The table lists distance to the site's neighbours and change in volume per atom for 10 phosphorus-doped crystals that contain selenium. All values were calculated with rev-vdW-DF2 in Quantum ESPRESSO 7.5.

| crystal | crystal structure | defect | mean distance to neighbours (Å) | change in volume (%) |
|---|---|---|---|---|
| TaMoTeSe3 | P3m1 | P-doped, cell of 24 atoms | 2.429 | -0.45 |
| TaWSe4 | P-6m2 | P-doped, cell of 24 atoms | 2.440 | -0.52 |
| TiMoTe3Se | P3m1 | P-doped, cell of 24 atoms | 2.431 | -0.72 |
| WMo3Te6Se2 | P-6m2 | P-doped, cell of 36 atoms | 2.435 | -1.06 |
| WMoTe2SeS | P3m1 | P-doped, cell of 24 atoms | 2.411 | -1.48 |
| Pt3Se5S | Cm | P-doped, cell of 27 atoms | 2.422 | -1.73 |
| MoTeSe | P-3m1 | P-doped, +1.2% biaxial strain in the (0001) plane, cell of 24 atoms | 2.441 | -1.87 |
| Mo2Te3Se | Pmm2 | P-doped, cell of 24 atoms | 2.389 | -2.27 |
| TiPtTe2Se2 | Pm | P-doped, cell of 24 atoms | 2.455 | -3.16 |
| PdPtSe4 | P2_1/c | P-doped, cell of 24 atoms | 2.369 | -6.74 |

The change in volume per atom is largest for P-doped TaMoTeSe3 (-0.45 %) and smallest for P-doped PdPtSe4 (-6.74 %). Sorting these crystals by change in volume per atom gives no clear order in distance to the site's neighbours. The mean change in volume per atom is -3.88 % for the 3 crystals that contain platinum and -1.20 % for the rest.